# Formation energy and mean nearest-neighbour distance across crystals that contain titanium

For 10 crystals that contain titanium I calculated the formation energy and mean nearest-neighbour distance with WC, using SIESTA, and collected the results below.

```json
[
  {"crystal": "ZrTiSe4", "structure": "Cmmm", "formation energy (eV/atom)": -1.1267, "mean nearest-neighbour distance (Å)": 2.55},
  {"crystal": "TiAlNiCu", "structure": "P4mm", "formation energy (eV/atom)": -0.3768, "mean nearest-neighbour distance (Å)": 2.52},
  {"crystal": "HfTi3S8", "structure": "Cmmm", "formation energy (eV/atom)": -1.4541, "mean nearest-neighbour distance (Å)": 2.37},
  {"crystal": "HfTi2C3", "structure": "P-3m1", "formation energy (eV/atom)": -0.9746, "mean nearest-neighbour distance (Å)": 2.20},
  {"crystal": "HfTiCN", "structure": "Pm", "formation energy (eV/atom)": -1.5766, "mean nearest-neighbour distance (Å)": 2.16},
  {"crystal": "PbTiO3", "structure": "cubic perovskite", "formation energy (eV/atom)": -2.4900, "mean nearest-neighbour distance (Å)": 2.13},
  {"crystal": "Ba2HfTiO6", "structure": "Amm2", "formation energy (eV/atom)": -3.4973, "mean nearest-neighbour distance (Å)": 2.13},
  {"crystal": "SrCaTi2O6", "structure": "P4mm", "formation energy (eV/atom)": -3.3470, "mean nearest-neighbour distance (Å)": 2.05},
  {"crystal": "Hf2TiNbO8", "structure": "I-42m", "formation energy (eV/atom)": -3.2525, "mean nearest-neighbour distance (Å)": 1.98},
  {"crystal": "TiSnO4", "structure": "I4_1/a", "formation energy (eV/atom)": -2.3029, "mean nearest-neighbour distance (Å)": 1.91}
]
```

On the whole, mean nearest-neighbour distance goes up with formation energy: where the formation energy is higher, the mean nearest-neighbour distance tends to be larger too. This does not hold for TiSnO4 and Ba2HfTiO6, though: the formation energy of TiSnO4 is higher (-2.3029 eV/atom compared with -3.4973 eV/atom), yet its mean nearest-neighbour distance is smaller than that of Ba2HfTiO6 (1.91 Å compared with 2.13 Å).